Using GPAW and PBE, the lattice parameter a and density were calculated for 11 crystals of space group Fm-3m that contain sulfur, as listed in the table below.

```
crystal    a (Å)  density (g/cm³)
Ba2ZnSO6    7.92            6.251
Sr2CoWS6    9.41            4.862
La2TiGaS6   9.50            4.548
ScTaGe2S6   9.71            4.085
Mg2ScTaS6   9.71            3.383
Cs2TaVS6    9.73            4.982
K2TaNbS6    9.73            3.920
ScTaPb2S6   9.81            5.860
Cs2TaNbS6   9.87            5.056
Cs2TaBiS6  10.48            4.901
Ba3WS6     10.57            4.430
```

Of all the crystals listed, Ba2ZnSO6 comes out with the highest density (6.251 g/cm³), while Mg2ScTaS6 has the lowest (3.383 g/cm³). The density and the lattice parameter a vary largely independently of each other across the table.